We look at 10 point defects in crystals that contain fluorine. Their maximum atomic spin moment and gap between filled and empty levels were calculated with LDA. The code was SIESTA. Geometry: relaxed with PBEsol before the calculations shown here.

| crystal | crystal structure | defect | max. spin moment of an atom (μB) | gap between filled and empty levels (eV) |
|---|---|---|---|---|
| PbF2 | R-3m | S-doped, −3% biaxial strain in the (111) plane, cell of 24 atoms | 0.48 | 0.00 |
| Rb2KAlF6 | Fm-3m | Hg-doped, cell of 40 atoms | 0.48 | 0.20 |
| LiF | rock salt | F vacancy, cell of 53 atoms | 0.11 | 1.00 |
| MnNiF4 | Cmmm | Ga-doped, cell of 24 atoms | 4.54 | 0.00 |
| CaZnF4 | Cmmm | Ag-doped, cell of 24 atoms | 0.53 | 0.00 |
| BaSrLi2F6 | P4/mmm | 12.5% Cd | 0.35 | 0.13 |
| NaPF6 | R-3 | Na vacancy, cell of 31 atoms | 0.09 | 0.00 |
| MgF2 | P4_2/mnm | Se-doped, −1% biaxial strain in the (001) plane, cell of 24 atoms | 0.74 | 0.15 |
| CsKAs2F12 | P-1 | 25% Si | 0.17 | 0.04 |
| CdPtF6 | R-3 | Cd vacancy, cell of 31 atoms | 0.28 | 0.00 |

Maximum atomic spin moment does not tell us much about gap between filled and empty levels here. There is no clear pattern. The maximum atomic spin moment ranges from 0.09 μB for the Na vacancy in NaPF6 to 4.54 μB for Ga-doped MnNiF4.